Crystals that contain indium: density and minimum optical phonon frequency

The table lists density and minimum optical phonon frequency for 15 crystals that contain indium. All values were calculated at the MACE-MPA-0 level with MACE.

```
crystal                density (g/cm³)  min. optical phonon at Γ (cm⁻¹)
YSc2InN4 (Pmmm)                   5.72                           118.04
Sr2TaInO6 (P4/mmm)                6.63                          -114.90
ScIn2Cu3O6 (P-3m1)                5.57                            27.07
Mg2In2HgSn (Pm)                   6.72                            19.39
In5Sn (C2)                        6.99                            20.12
In2AsP (R3m)                      4.95                            52.54
AlInAs2 (P-3m1)                   5.68                            76.61
InCuAsCl (R3m)                    4.62                           -78.57
ScInS3 (P6_3/mmc)                 3.63                            40.49
LaInTeO (R3m)                     6.10                            48.88
In3CuAu2Sn6 (Cm)                  7.97                            15.15
MgHfIn2O6 (P-3m1)                 6.75                            80.31
InNiSb (half-Heusler)             7.83                           127.83
SrInGe (Pnma)                     5.47                            17.78
Ca2LiInO4 (P4/mmm)                4.03                          -187.16
```

No clear dependence of minimum optical phonon frequency on density is apparent in these data. Of all entries, InNiSb has the highest minimum optical phonon frequency, at 127.83 cm⁻¹, and Ca2LiInO4 the lowest, at -187.16 cm⁻¹. With density values of 6.63 g/cm³ and 6.75 g/cm³, Sr2TaInO6 and MgHfIn2O6 are close in density. Their minimum optical phonon frequency differs clearly: -114.90 cm⁻¹ against 80.31 cm⁻¹. In the phonon tables, imaginary frequencies are listed as negative numbers. Any such entry indicates that the structure is not stable in this form.